## Minimum direct gap, lattice parameter b and lattice parameter a in crystals of space group Pna2_1 that contain nitrogen

Using VASP and PBE, I worked out the minimum direct gap, lattice parameter b and lattice parameter a of 10 crystals of space group Pna2_1 that contain nitrogen. The results are gathered in the table.

```
crystal  minimum direct gap (eV)  b (Å)  a (Å)
ScInN2                     2.127  7.112  6.172
ScGaN2                     3.268  6.837  5.858
GaInN2                     0.510  6.810  5.865
ScAlN2                     3.060  6.790  5.784
InAlN2                     1.516  6.698  5.762
MgGeN2                     2.635  6.659  5.550
MgSiN2                     4.405  6.495  5.309
ScBN2                      1.894  6.426  4.997
ZnSiN2                     3.485  6.310  5.283
BeSiN2                     5.298  5.775  5.000
```

The lattice parameters a range from 4.997 Å for ScBN2 up to 6.172 Å for ScInN2. Crystals with a larger lattice parameter b mostly turn out to have a larger lattice parameter a as well. The tendency does not hold for ScGaN2 compared with GaInN2. Although the lattice parameter b of ScGaN2 is larger (6.837 Å against 6.810 Å), its lattice parameter a, 5.858 Å, is smaller than the 5.865 Å of GaInN2. Here only one element changes, going down a group, and the lattice parameter a climbs at each step: ScBN2 4.997 Å, ScAlN2 5.784 Å, ScGaN2 5.858 Å, ScInN2 6.172 Å.